### Calculated Fermi velocity and density of states near the Fermi level of crystals of the NiAs type

For 8 crystals of the NiAs type, we calculated Fermi velocity and density of states near the Fermi level with HSE06 in the unnamed plane-wave code. The results are in the table. Before the calculations, the structures were relaxed with r2SCAN. The column with mean atomic mass needs no calculation. The formula fixes it.

| crystal | mean atomic mass (u) | mean Fermi velocity (×10⁵ m/s) | DOS within 0.2 eV of the Fermi level (states/eV per atom) |
|---|---|---|---|
| AuSn | 157.8 | 12.596 | 0.305 |
| TiTe | 87.7 | 2.740 | 0.484 |
| ScTe | 86.3 | 4.786 | 0.491 |
| GaAs | 72.3 | 9.061 | 0.333 |
| TiSe | 63.4 | 3.199 | 0.442 |
| NbS | 62.5 | 6.933 | 0.537 |
| BAs | 42.9 | 12.734 | 0.268 |
| BP | 20.9 | 12.155 | 0.223 |

The Fermi velocity and the density of states near the Fermi level mostly run against each other: a higher Fermi velocity usually means a lower density of states near the Fermi level. Not all crystals follow this. NbS has a higher Fermi velocity than TiTe, 6.933 ×10⁵ m/s against 2.740 ×10⁵ m/s. Its density of states near the Fermi level, 0.537 states/eV per atom, is still higher than the 0.484 states/eV per atom of TiTe. The highest Fermi velocity is found for BAs (12.734 ×10⁵ m/s), the lowest Fermi velocity for TiTe (2.740 ×10⁵ m/s).